Here are longitudinal speed of sound and Poisson's ratio of 20 crystals of two elements. Every number comes from a PBE+D3(BJ) calculation in GPAW.

| crystal | longitudinal speed of sound (km/s) | Poisson's ratio |
|---|---|---|
| AlAs (zinc blende) | 5.848 | 0.2679 |
| ZnO (zinc blende) | 5.795 | 0.3723 |
| CuH (wurtzite) | 5.011 | 0.3731 |
| GaAs (zinc blende) | 4.906 | 0.2517 |
| ZnSe (zinc blende) | 4.363 | 0.3126 |
| GaSb (zinc blende) | 4.071 | 0.2518 |
| InAs (zinc blende) | 3.999 | 0.3009 |
| MgTe (zinc blende) | 3.729 | 0.3620 |
| NaZn3 (Cu3Au type) | 3.605 | 0.3167 |
| BaCl2 (Pnma) | 3.537 | 0.3292 |
| PtTe2 (CdI2 type) | 3.527 | 0.2543 |
| InSb (zinc blende) | 3.504 | 0.2972 |
| Sb2Te3 (R-3m) | 3.386 | 0.2366 |
| InTe (NiAs type) | 3.344 | 0.2852 |
| CuI (wurtzite) | 3.323 | 0.3653 |
| SeS (C2) | 3.186 | 0.2440 |
| SnS2 (I-42d) | 3.079 | 0.2487 |
| LaPb3 (Cu3Au type) | 2.855 | 0.2949 |
| HgTe (zinc blende) | 2.702 | 0.3585 |
| KI (rock salt) | 2.606 | 0.2874 |

The highest Poisson's ratio in the table belongs to CuH (0.3731), the lowest to Sb2Te3 (0.2366). I see no consistent connection between longitudinal speed of sound and Poisson's ratio in these data.

Mean Poisson's ratio: 0.2619 for the 3 crystals that contain antimony, 0.3073 for the remaining ones. The substitution series AlAs 0.2679, GaAs 0.2517, InAs 0.3009 shows no steady direction in Poisson's ratio. With longitudinal speed of sound at 3.537 km/s and 3.527 km/s, BaCl2 and PtTe2 are almost equal there, yet their Poisson's ratio differs: 0.3292 against 0.2543.